# Computed gap between filled and empty levels and distance to the site's neighbours for cadmium-doped crystals

We calculate the gap between filled and empty levels and distance to the site's neighbours of 7 cadmium-doped crystals with PBEsol, using SIESTA 5.4.2, and collect the values in the table below.

```
crystal     crystal structure                                                             defect  gap between filled and empty levels (eV)  mean distance to neighbours (Å)
GaInP2                   P3m1                                         Cd-doped, cell of 36 atoms                                     0.000                           2.5315
Al2GaInSb4               P3m1                                         Cd-doped, cell of 32 atoms                                     0.000                           2.7594
AgCl                     R-3m  Cd-doped, −3% biaxial strain in the (111) plane, cell of 32 atoms                                     0.000                           2.7027
ScInCu2O4                P2/m                                         Cd-doped, cell of 32 atoms                                     0.000                           2.2912
Li2S             antifluorite                                         Cd-doped, cell of 48 atoms                                     0.126                           2.7157
Zn4Te2SeS                P3m1                                         Cd-doped, cell of 32 atoms                                     0.481                           2.6497
Zn2SeS                    R3m                                         Cd-doped, cell of 28 atoms                                     1.567                           2.5409
```

We find no clear link between the gap between filled and empty levels and the distance to the site's neighbours in this set. Of all entries, Cd-doped Al2GaInSb4 reaches the largest distance to the site's neighbours (2.7594 Å), while Cd-doped ScInCu2O4 shows the smallest (2.2912 Å).